Calculated mean nearest-neighbour distance, density of states near the Fermi level and work function across films with (100) faces that contain oxygen

The table below lists the mean nearest-neighbour distance, density of states near the Fermi level and work function of 9 films with (100) faces that contain oxygen, all calculated with LDA in SIESTA 5.4.2.

```
crystal       crystal structure                    film  mean nearest-neighbour distance (Å)  DOS within 0.2 eV of the Fermi level (states/eV per atom)  work function (eV)
Ir2SeO3(100)                  –  9 Å, Se at the surface                               2.0065                                                      0.615                5.34
Ru2SeO3(100)                  –  9 Å, Se at the surface                               1.9947                                                      0.647                5.32
VO2(100)                 rutile                  11.3 Å                               1.8303                                                      0.595                5.72
IrRuO4(100)             P-42_1m                   6.7 Å                               1.9148                                                      0.780                5.82
WO2(100)                 rutile                   7.4 Å                               1.9278                                                      0.369                6.10
Ir2SO3(100)                   –   9 Å, S at the surface                               1.9858                                                      0.501                5.60
IrO2(100)                     –   9 Å, O at the surface                               1.9348                                                      0.660                6.53
RuO2(100)                     –   9 Å, O at the surface                               1.9051                                                      0.581                5.86
Ru2SO3(100)                   –   9 Å, S at the surface                               1.9635                                                      0.749                5.60
```

There is a general tendency for the work function to be smaller in crystals whose mean nearest-neighbour distance is larger. Exceptions exist. For IrO2(100), the mean nearest-neighbour distance is 1.9348 Å and the work function 6.53 eV, for VO2(100) they are 1.8303 Å and 5.72 eV, so the mean nearest-neighbour distance of IrO2(100) is larger while its work function is larger. The table spans work function values from 5.32 eV for Ru2SeO3(100) up to 6.53 eV for IrO2(100).